## Results: elastic constant C44 and shear modulus of crystals of space group I-4

All 13 crystals of space group I-4 in the table were calculated in UPET with PET-OMAD-S, and the elastic constant C44 and shear modulus given are the resulting values.

```
crystal     C44 (GPa)  shear modulus (GPa)
AlHgBiTe4         3.5                 6.09
SnPbS4           13.7                 8.40
Li2CdSiTe4       16.6                11.11
In2HgTe4         19.1                13.86
Ge5SnPb4         20.6                14.60
LiIn2AgS4        24.4                16.82
GaAgSnS4         25.1                17.86
Ga2HgTe4         25.4                17.19
CdCu2GeTe4       25.5                18.29
Al2HgTe4         25.8                17.48
ZnIn2S4          26.4                18.38
GaCu2BS4         61.7                45.68
Si5SnN8         152.6               108.57
```

The shear modulus ranges from 6.09 GPa for AlHgBiTe4 up to 108.57 GPa for Si5SnN8. A higher shear modulus tends to go with a higher elastic constant C44, although not in every case. One exception is GaAgSnS4 against Ga2HgTe4: GaAgSnS4 has the higher shear modulus (17.86 GPa against 17.19 GPa), yet its elastic constant C44 is lower, at 25.1 GPa compared with 25.4 GPa. In Al2HgTe4 17.48 GPa, Ga2HgTe4 17.19 GPa, In2HgTe4 13.86 GPa, where only one element moves down its group of the periodic table, the shear modulus goes down each time.